Calculated band gap, lattice parameter a and density of crystals of space group P-3m1 that contain tellurium

For 7 crystals of space group P-3m1 that contain tellurium, the band gap, lattice parameter a and density come from calculations with optB88-vdW in SIESTA. The table collects them. The mean atomic mass column is not computed. It is fixed by the chemical formula.

```
crystal    band gap (eV)  a (Å)  density (g/cm³)  mean atomic mass (u)
Sc2Ge2Te5            0.7  4.209            5.476                 97.02
Sc4GeTe7             0.6  4.157            5.297                 95.47
GeBi4Te7             0.5  4.442            7.269                150.15
Sb2Te3               0.2  4.355            5.941                125.26
GeSb4Te7             0.2  4.357            6.146                121.07
CrTe2                0.0  3.863            6.327                102.40
Ga2Ge2Te5            0.0  4.199            6.012                102.52
```

At the top of the range in lattice parameter a is GeBi4Te7, with 4.442 Å. At the bottom is CrTe2, with 3.863 Å. Crystals with a higher mean atomic mass mostly have a larger lattice parameter a as well. Compare Sb2Te3 with GeSb4Te7. The mean atomic mass is 125.26 u for Sb2Te3 and 121.07 u for GeSb4Te7. The lattice parameter a is 4.355 Å for Sb2Te3 and 4.357 Å for GeSb4Te7, so it is smaller for the crystal with the higher mean atomic mass.